The table lists the elastic constant C12, shear modulus and transverse speed of sound of 9 crystals of space group R-3m, calculated with r2SCAN in the unnamed code. Unlike the other columns, the mean atomic mass is not calculated but taken from the formula.

| crystal | C12 (GPa) | shear modulus (GPa) | mean atomic mass (u) | transverse speed of sound (km/s) |
|---|---|---|---|---|
| Ca3La3CdPb | 17.63 | 19 | 107.1 | 1.873 |
| K4CdP2 | 10.71 | 9 | 47.2 | 1.998 |
| CsCd4P3 | 35.78 | 24 | 84.4 | 2.129 |
| AlFeAu2O4 | 99.46 | 62 | 67.6 | 2.550 |
| MgSn2P2 | 45.86 | 32 | 64.7 | 2.586 |
| TiTaSi2 | 85.95 | 53 | 71.2 | 2.740 |
| SnN3 | 105.75 | 55 | 40.2 | 3.002 |
| CuScO2 | 72.45 | 49 | 35.1 | 3.279 |
| Sc3GaN4 | 129.95 | 130 | 32.6 | 5.103 |

The values of shear modulus span from 130 GPa for Sc3GaN4 down to 9 GPa for K4CdP2. As a tendency, the shear modulus increases with the elastic constant C12.

An exception appears when SnN3 is compared with AlFeAu2O4. With an elastic constant C12 of 105.75 GPa against 99.46 GPa, SnN3 has the higher elastic constant C12, while its shear modulus (55 GPa) is lower than that of AlFeAu2O4 (62 GPa). Crystals that contain cadmium, 3 in number, have a mean shear modulus of 17 GPa, while the rest average 64 GPa.